The minimum direct gaps in the following table are calculated values. They were obtained with LDA in CP2K for 6 crystals of space group R3m. The crystal structures were relaxed beforehand with r2SCAN, a different method from the one used for these calculations. The mean atomic mass in the table is not a result of the calculations. It follows directly from the chemical formula.

```
crystal    minimum direct gap (eV)  mean atomic mass (u)
MgHgTe2                      0.234                120.02
Al3Ga2Sb5                    0.431                 82.92
Ga7As5P2                     0.522                 66.04
Al2B3As5                     0.588                 46.10
ScZnInO4                     1.714                 41.31
Sc5B2N7                      1.880                 24.60
```

Every crystal that ranks high in minimum direct gap ranks correspondingly low in mean atomic mass, and the two orders are exact mirror images. The largest minimum direct gap in the table belongs to Sc5B2N7 and the smallest minimum direct gap to MgHgTe2.